This section reports the band gap and effective hole mass of 11 crystals that contain arsenic. The values were computed at the mBEEF level using VASP 6.6.1. Unlike the other columns, the mean atomic mass comes from the formula alone.

```
crystal           structure  mean atomic mass (u)  band gap (eV)  hole mass (mₑ)
CdSiSbAs         I2_12_12_1                  84.3           0.62           0.127
NaLi2As             Heusler                  27.9           1.79           0.342
ZrRhAs         half-Heusler                  89.7           1.50           0.345
Be2GeSnAs4              I-4                  63.6           1.08           0.192
CdSiAs2               I-42d                  72.6           1.17           0.181
TiRhAs         half-Heusler                  75.2           1.07           0.558
ScPdAs         half-Heusler                  75.4           0.59           0.181
MgZnSi2Sb2As2            C2                  67.4           0.91           0.239
HfRhAs         half-Heusler                 118.8           0.53           0.247
SrCa2As2              P-3m1                  63.5           2.13           0.680
InAsF6                  R-3                  38.0           4.03           4.090
```

Where the band gap is larger, the effective hole mass is mostly larger too. The tendency does not hold for CdSiAs2 and HfRhAs: CdSiAs2 has the larger band gap, 1.17 eV against 0.53 eV, but a smaller effective hole mass, 0.181 mₑ against 0.247 mₑ. The tendency is broken once more by NaLi2As in comparison with TiRhAs. Of the two, NaLi2As shows the larger band gap, 1.79 eV as opposed to 1.07 eV. Its effective hole mass of 0.342 mₑ is smaller than that of TiRhAs, which is 0.558 mₑ. The effective hole mass ranges from 0.127 mₑ for CdSiSbAs to 4.090 mₑ for InAsF6. Down the group, the effective hole mass falls at each step: TiRhAs 0.558 mₑ, ZrRhAs 0.345 mₑ, HfRhAs 0.247 mₑ.